The following table gives change in volume per atom and distance to the site's neighbours for 7 point defects in crystals that contain oxygen. The values were obtained with PBEsol, as implemented in VASP.

```json
[
  {"crystal": "LiTaO3", "crystal structure": "R3c", "defect": "As-doped, cell of 40 atoms", "change in volume (%)": -2.24, "mean distance to neighbours (Å)": 1.8817},
  {"crystal": "RbLiTa2O6", "crystal structure": "Pmm2", "defect": "16.7% F", "change in volume (%)": 3.00, "mean distance to neighbours (Å)": 2.2530},
  {"crystal": "MgO", "crystal structure": "rock salt", "defect": "6.25% F", "change in volume (%)": 3.46, "mean distance to neighbours (Å)": 2.2190},
  {"crystal": "GaInO3", "crystal structure": "R3c", "defect": "25% Cd", "change in volume (%)": 0.59, "mean distance to neighbours (Å)": 2.2592},
  {"crystal": "SrCu2O2", "crystal structure": "I4_1/amd", "defect": "25% Co", "change in volume (%)": 0.48, "mean distance to neighbours (Å)": 1.7798},
  {"crystal": "TaNbO5", "crystal structure": "P2_1/m", "defect": "5% N", "change in volume (%)": 0.36, "mean distance to neighbours (Å)": 2.0785},
  {"crystal": "SrWO4", "crystal structure": "I4_1/a", "defect": "Mo-doped, cell of 24 atoms", "change in volume (%)": -0.11, "mean distance to neighbours (Å)": 1.7782}
]
```

Crystals with a larger distance to the site's neighbours mostly have a larger change in volume per atom as well. GaInO3 with 25% Cd does not follow this tendency: its distance to the site's neighbours is larger than that of MgO with 6.25% F (2.2592 Å compared with 2.2190 Å), yet its change in volume per atom is smaller (0.59 % compared with 3.46 %).

A similar distance to the site's neighbours does not imply a similar change in volume per atom: RbLiTa2O6 with 16.7% F and GaInO3 with 25% Cd have 2.2530 Å and 2.2592 Å in the first, but 3.00 % and 0.59 % in the second. The change in volume per atom ranges from -2.24 % for As-doped LiTaO3 to 3.46 % for MgO with 6.25% F.